### Maximum zone-centre phonon frequency without LO shift, bulk modulus and shear modulus for crystals that contain mercury: calculated values

We computed maximum zone-centre phonon frequency without LO shift, bulk modulus and shear modulus with SevenNet-0 in SevenNet 0.13.0 for 14 crystals that contain mercury, and the table gives the results.

\begin{tabular}{lrrr}
\hline
crystal & max. phonon at Γ, no LO shift (cm⁻¹) & bulk modulus (GPa) & shear modulus (GPa) \\
\hline
Ca3Cu2HgO6 (P2/m) & 796.5 & 104 & 41.9 \\
MgHgBi (P4/nmm) & 190.4 & 38 & 5.4 \\
LaNiHgSi (Cmmm) & 380.5 & 81 & 27.2 \\
Zn2Hg2SeS3 (P3m1) & 295.8 & 53 & 15.0 \\
Mg2Hg3SeS4 (R3m) & 317.1 & 47 & 13.2 \\
Cd5HgSe2S4 (P3m1) & 268.0 & 48 & 13.8 \\
Zn2CdHgS4 (P3m1) & 297.4 & 56 & 19.7 \\
Zn3HgO4 (P3m1) & 533.0 & 114 & 25.4 \\
CoHgPb4 (I422) & 154.2 & 49 & 5.9 \\
CdHgTeS (R3m) & 227.4 & 37 & 9.2 \\
MgZnHg2Te4 (Pmm2) & 231.2 & 37 & 11.3 \\
HgSnTeSe (Ima2) & 148.7 & 19 & 5.2 \\
ErHgSn (half-Heusler) & 118.5 & 62 & 4.7 \\
Mg7HgTe2S6 (P3m1) & 355.8 & 45 & 16.3 \\
\hline
\end{tabular}

As a rule, crystals with a higher maximum zone-centre phonon frequency without LO shift here also have a higher shear modulus, though not every pair follows it. Look at Mg2Hg3SeS4 and Zn2Hg2SeS3 to see that the rule is not strict: Mg2Hg3SeS4 has a higher maximum zone-centre phonon frequency without LO shift (317.1 cm⁻¹ against 295.8 cm⁻¹), but a lower shear modulus (13.2 GPa against 15.0 GPa). The highest maximum zone-centre phonon frequency without LO shift in the table belongs to Ca3Cu2HgO6 (796.5 cm⁻¹), the lowest to ErHgSn (118.5 cm⁻¹).